Calculated maximum shift of a host atom and defect formation energy of lithium interstitials in crystals that contain oxygen

For 19 lithium interstitials in crystals that contain oxygen, the maximum shift of a host atom and defect formation energy were calculated with MACE-MPA-0 using MACE, and the results are given in the table.

```
crystal     crystal structure                             defect  max. shift of a host atom (Å)  defect formation energy (eV)
LiO                  P6_3/mmc  Li interstitial, cell of 33 atoms                          0.985                          2.23
Zr3HfO8                  Amm2  Li interstitial, cell of 25 atoms                          0.249                          0.90
CsYO2                P6_3/mmc  Li interstitial, cell of 33 atoms                          0.572                          0.42
Y2HfTiO7                   Cm  Li interstitial, cell of 34 atoms                          0.296                         -0.69
CaCO3                    R-3c  Li interstitial, cell of 41 atoms                          0.226                         -0.18
Al4GaCuO8               F-43m  Li interstitial, cell of 29 atoms                          1.197                          1.47
Ba2ZrTiO6                P4mm  Li interstitial, cell of 31 atoms                          0.416                          0.48
ZrHfTiGeO8                I-4  Li interstitial, cell of 25 atoms                          0.196                         -0.46
ThHf2O6                 P-31m  Li interstitial, cell of 28 atoms                          0.204                         -0.48
AlGa2InO6                  Cm  Li interstitial, cell of 31 atoms                          0.169                         -0.64
ZnO                  P4_2/mnm  Li interstitial, cell of 33 atoms                          0.321                         -0.59
SrTiO3       cubic perovskite  Li interstitial, cell of 41 atoms                          0.340                          0.55
BaSrHf2O6              P4/mmm  Li interstitial, cell of 31 atoms                          0.373                          1.62
Al3GaO6                    R3  Li interstitial, cell of 41 atoms                          0.242                          0.31
MgZnO2                     Cm  Li interstitial, cell of 37 atoms                          0.191                          0.20
Al2O3                    R-3c  Li interstitial, cell of 41 atoms                          0.228                          1.37
MgZn2CdO4                  Pm  Li interstitial, cell of 33 atoms                          0.228                         -0.50
SnO2                 P4_2/mnm  Li interstitial, cell of 25 atoms                          0.118                         -1.12
ZnCdO2                   P3m1  Li interstitial, cell of 37 atoms                          0.166                         -1.38
```

A broad positive relation between maximum shift of a host atom and defect formation energy is seen: the crystals with a larger maximum shift of a host atom mostly show a higher defect formation energy. An exception to this tendency is provided by the Li interstitial in Y2HfTiO7 and the Li interstitial in MgZnO2: the Li interstitial in Y2HfTiO7 has the larger maximum shift of a host atom of the two (0.296 Å against 0.191 Å), yet its defect formation energy (-0.69 eV) is lower than that of the Li interstitial in MgZnO2 (0.20 eV). The highest defect formation energy in the table is found for the Li interstitial in LiO (2.23 eV), and the lowest defect formation energy for the Li interstitial in ZnCdO2 (-1.38 eV). The crystals the Li interstitial in CaCO3 and the Li interstitial in Al2O3 have nearly the same maximum shift of a host atom (0.226 Å and 0.228 Å) but clearly different defect formation energies (-0.18 eV and 1.37 eV). Neutral defects are assumed throughout, and atoms added or removed are taken from or given to the pure elements.